# Values of Poisson's ratio and volume per atom for a set of crystals that contain palladium

Here we have 13 crystals that contain palladium. For each one the table gives the Poisson's ratio and volume per atom. These are calculated values, from LDA runs in the unnamed plane-wave code.

\begin{tabular}{lrrr}
\hline
crystal & structure & Poisson's ratio & volume per atom (Å³) \\
\hline
Rb2PdC2 & P-3m1 & 0.3235 & 24.39 \\
CePdSn & half-Heusler & 0.3412 & 23.65 \\
YPdSn & half-Heusler & 0.3630 & 22.79 \\
PdPt3Te5Se3 & R3 & 0.3657 & 21.62 \\
ScPdSn & half-Heusler & 0.3563 & 20.45 \\
PdAs2 & C2/c & 0.2942 & 18.78 \\
Pd2As3P & P1 & 0.2919 & 18.11 \\
PdAsP & Cc & 0.2880 & 17.44 \\
Cu3Au4PdSn4 & C2/m & 0.3717 & 17.42 \\
CoNiPd2Ge4 & Pm & 0.3301 & 14.02 \\
LiPd7 & Fm-3m & 0.3561 & 13.81 \\
NiCuPdSb & Pmmm & 0.3768 & 13.74 \\
InNiCuPd & Pmmm & 0.3288 & 13.44 \\
\hline
\end{tabular}

Look at the volume per atom and Poisson's ratio columns side by side. No clear trend appears in this set.